Films that contain oxygen: mean nearest-neighbour distance and surface energy

The mean nearest-neighbour distance and surface energy shown for the following 13 films that contain oxygen were obtained by calculation, with r2SCAN+D3(BJ) as the method and the unnamed code as the code.

```
crystal           crystal structure    film  mean nearest-neighbour distance (Å)  surface energy (J/m²)
LaSO(110)                      Cmce  10.7 Å                               2.2172                    1.2
LiSbO3(11-20)                   R-3   7.8 Å                               1.9475                    1.7
ScTaO4(010)                    P2/c   5.7 Å                               1.9118                    1.2
LiNbO3(10-11)                   R-3  17.3 Å                               1.9021                    1.1
LiTaO3(11-20)                   R3c  10.3 Å                               1.8863                    1.7
ScAlO3(11-20)                   R3c   5.1 Å                               1.8796                    1.8
ScInCu2O4(11-20)              P-3m1   6.5 Å                               1.8723                    1.3
Nb2O5(010)                     Pmmn   6.4 Å                               1.8639                    0.9
MgTiO3(11-20)                   R3c   5.1 Å                               1.8520                    1.7
NbAlO4(010)                    Pbcn  16.9 Å                               1.8443                    1.5
RbSrCO3F(11-20)               P-6m2  10.5 Å                               1.8385                    0.6
Ga2SiGeO7(010)                   Cm   4.1 Å                               1.7601                    2.1
CdSO4(100)                   Pmn2_1  16.3 Å                               1.6018                    0.6
```

There is no clear connection between the mean nearest-neighbour distance and the surface energy of these crystals. The crystals Nb2O5(010) and MgTiO3(11-20) have nearly the same mean nearest-neighbour distance (1.8639 Å and 1.8520 Å), but clearly different values of the surface energy: 0.9 J/m² and 1.7 J/m².